Included here are 9 point defects in crystals that contain nickel, each with its maximum atomic spin moment and change in volume per atom. The calculations were carried out in Quantum ESPRESSO 7.5 at the LDA level.

| crystal | crystal structure | defect | max. spin moment of an atom (μB) | change in volume (%) |
|---|---|---|---|---|
| Li3Ti2Ni2O8 | C2/m | Co-doped, cell of 30 atoms | 1.44 | -0.5 |
| NiPt | R-3m | Ir-doped, cell of 32 atoms | 0.78 | -0.2 |
| Fe2CoNi | P4/mmm | 25% Li | 2.56 | -0.2 |
| NiPd | R-3m | 25% Co | 1.97 | 0.1 |
| NiCu9Pt2 | P4/mmm | 5.56% Mn | 3.19 | 0.6 |
| CoNi | P4/mmm | 25% Fe | 2.42 | 0.9 |
| Fe3CoNi2 | P3m1 | 25% Pt | 2.62 | 4.6 |
| Ni | fcc | 6.25% In | 0.54 | 5.0 |
| Fe2CoNiB4 | Pm | 25% Al | 0.78 | 16.1 |

No consistent link between change in volume per atom and maximum atomic spin moment is apparent in these data. Splitting the table, the 3 crystals that contain iron average 6.8 % in change in volume per atom, and the remainder 1.0 %.